Densities of states near the Fermi level of crystals that contain yttrium

Calculated values of densities of states near the Fermi level are reported here for 12 crystals that contain yttrium. They were obtained with FLEUR at the LDA level. The structures employed here were taken from earlier relaxations performed with r2SCAN. We note that the mean atomic mass follows from the composition and was not computed.

| crystal | structure | mean atomic mass (u) | DOS within 0.2 eV of the Fermi level (states/eV per atom) |
|---|---|---|---|
| Y3AlP4 | Pm-3m | 52.2 | 0.2 |
| Y3InP4 | Pm-3m | 63.2 | 0.2 |
| YInP2 | P4/mmm | 66.4 | 0.4 |
| YCd2PC | P4mm | 71.3 | 0.1 |
| Y3TlP4 | Pm-3m | 74.4 | 0.3 |
| YGe | Cmcm | 80.8 | 0.5 |
| Y2Mg3Cd5 | Amm2 | 81.3 | 0.6 |
| Y2PTe2S | P-3m1 | 82.7 | 1.1 |
| YSe | wurtzite | 83.9 | 1.8 |
| Y2AsTe2S | P-3m1 | 90.0 | 0.9 |
| YRh | CsCl type | 95.9 | 0.6 |
| Y2SbTe2S | P-3m1 | 97.8 | 0.5 |

The density of states near the Fermi level ranges from 0.1 states/eV per atom for YCd2PC to 1.8 states/eV per atom for YSe. Crystals with a higher mean atomic mass generally also have a higher density of states near the Fermi level, although the trend is not without exceptions. A comparison of Y2SbTe2S and Y2PTe2S runs against this tendency. Y2SbTe2S has the higher mean atomic mass of the two (97.8 u against 82.7 u), while its density of states near the Fermi level (0.5 states/eV per atom) is lower than that of Y2PTe2S (1.1 states/eV per atom). A similar mean atomic mass does not imply a similar density of states near the Fermi level: Y2PTe2S and YSe have a mean atomic mass of 82.7 u and 83.9 u respectively, whereas their densities of states near the Fermi level are 1.1 states/eV per atom and 1.8 states/eV per atom.